Point defects in crystals that contain tellurium: gap between filled and empty levels and maximum atomic spin moment

The table lists gap between filled and empty levels and maximum atomic spin moment for 7 point defects in crystals that contain tellurium, calculated with PBE0 in VASP 6.6.1. Structural relaxation was performed separately, with PBE+D3(BJ).

| crystal | crystal structure | defect | gap between filled and empty levels (eV) | max. spin moment of an atom (μB) |
|---|---|---|---|---|
| W2TeS3 | P3m1 | S vacancy (site 3 of 3), cell of 23 atoms | 1.078 | 0.0 |
| BiTeCl | P6_3mc | O-doped, cell of 24 atoms | 0.920 | 0.4 |
| Bi2Sb4Te7Se2 | Cm | Sb vacancy (site 3 of 4), cell of 29 atoms | 0.748 | 0.2 |
| W2TeSe3 | P3m1 | Sb-doped, cell of 36 atoms | 0.682 | 0.1 |
| WMoTe2S2 | P-6m2 | S vacancy, cell of 23 atoms | 0.589 | 0.0 |
| SnBi2Sb2Te7 | P-3m1 | Bi vacancy, cell of 35 atoms | 0.000 | 0.1 |
| MoTeSe | Pmma | In-doped, cell of 24 atoms | 0.000 | 0.3 |

The values of maximum atomic spin moment and gap between filled and empty levels in the table are not related in a clear way.